A table of mean nearest-neighbour distance and surface energy for films that contain boron

For 16 films that contain boron, the mean nearest-neighbour distance and surface energy were calculated with PET-MAD-S 1.6 using UPET, and the results are collected in the following table.

| crystal | crystal structure | film | mean nearest-neighbour distance (Å) | surface energy (J/m²) |
|---|---|---|---|---|
| AlGaB2N4(11-20) | P3m1 | 7.2 Å | 1.5980 | 0.88 |
| SrB6(110) | Pm-3m | 5.9 Å | 1.8461 | 3.25 |
| YB4(100) | P4/mbm | 14.2 Å | 1.8889 | 2.50 |
| FeNiB2(100) | Pmn2_1 | 6.1 Å | 1.9163 | 3.07 |
| MgTiB4(11-20) | P6/mmm | 7.5 Å | 1.9237 | 3.25 |
| GaBP2(11-20) | P3m1 | 3.5 Å | 1.9708 | 0.54 |
| Ir2B3(100) | C2/m | 20.9 Å | 1.9882 | 1.35 |
| AlBP2(100) | C2/m | 5.9 Å | 1.9941 | 0.69 |
| ThReB4(010) | Cmmm | 4.8 Å | 2.0235 | 2.46 |
| BAs(110) | zinc blende | 8.4 Å | 2.0305 | 1.61 |
| Mn2B(101) | I4/mcm | 6.4 Å | 2.0490 | 3.85 |
| ZrBeB(11-20) | P-6m2 | 6.8 Å | 2.0785 | 2.92 |
| VB(110) | rock salt | 6.1 Å | 2.0910 | 3.99 |
| GaBSbAs(11-20) | R3m | 5.8 Å | 2.1788 | 0.84 |
| InBAs2(11-20) | R3m | 7.6 Å | 2.1902 | 0.26 |
| W2B(101) | I4/mcm | 7.2 Å | 2.2948 | 3.52 |

Of all the entries, VB(110) reaches the highest surface energy and InBAs2(11-20) the lowest surface energy, at 3.99 J/m² and 0.26 J/m² respectively. Judging from these values, mean nearest-neighbour distance and surface energy are not related in any evident manner. BAs(110) and Mn2B(101) have nearly the same mean nearest-neighbour distance, 2.0305 Å and 2.0490 Å, but clearly different surface energy, 1.61 J/m² and 3.85 J/m². The 3 crystals that contain gallium have a mean surface energy of 0.75 J/m², the others one of 2.52 J/m².